**Table of effective electron mass and band gap for crystals that contain oxygen**

This table collects calculated effective electron mass and band gap for 8 crystals that contain oxygen. The method throughout is PBEsol, and the program is GPAW. Before these calculations, the structures had been relaxed with another method, LDA. The mean atomic mass listed here follows from the formula alone and is not an output of the calculations.

```
crystal     structure  electron mass (mₑ)  mean atomic mass (u)  band gap (eV)
SiGeSn2O8        Immm               0.241                 38.84          1.697
ScGaIn2O6          R3               0.283                 44.03          2.526
SnC3O8           C2/m               0.412                 23.56          0.868
Mg2HfGeO6          R3               0.478                 39.57          4.238
Ba4HfSnO8        C2/m               0.499                 69.61          3.387
Ta2NbVO10          Pm               0.622                 47.55          0.831
Ba3SrTa2O9      P-3m1               0.656                 67.03          3.434
WAs2O7         P2_1/c               1.110                 44.57          2.644
```

As a rule, crystals with a higher mean atomic mass also have a larger effective electron mass, though the tendency is not strict. Ba4HfSnO8 and WAs2O7 show an exception. The mean atomic mass is higher for Ba4HfSnO8 (69.61 u, against 44.57 u for WAs2O7), yet the effective electron mass of Ba4HfSnO8 is smaller: 0.499 mₑ against 1.110 mₑ. A similar mean atomic mass does not guarantee a similar effective electron mass. For ScGaIn2O6 and WAs2O7 the mean atomic mass is 44.03 u and 44.57 u, while the effective electron mass is 0.283 mₑ and 1.110 mₑ. The effective electron mass ranges from 0.241 mₑ for SiGeSn2O8 to 1.110 mₑ for WAs2O7. A mean effective electron mass of 0.384 mₑ is found for the 3 crystals that contain tin, against 0.630 mₑ for all other crystals in the table.

These results do not tell us whether every crystal here can be made. A few of them exist only on paper.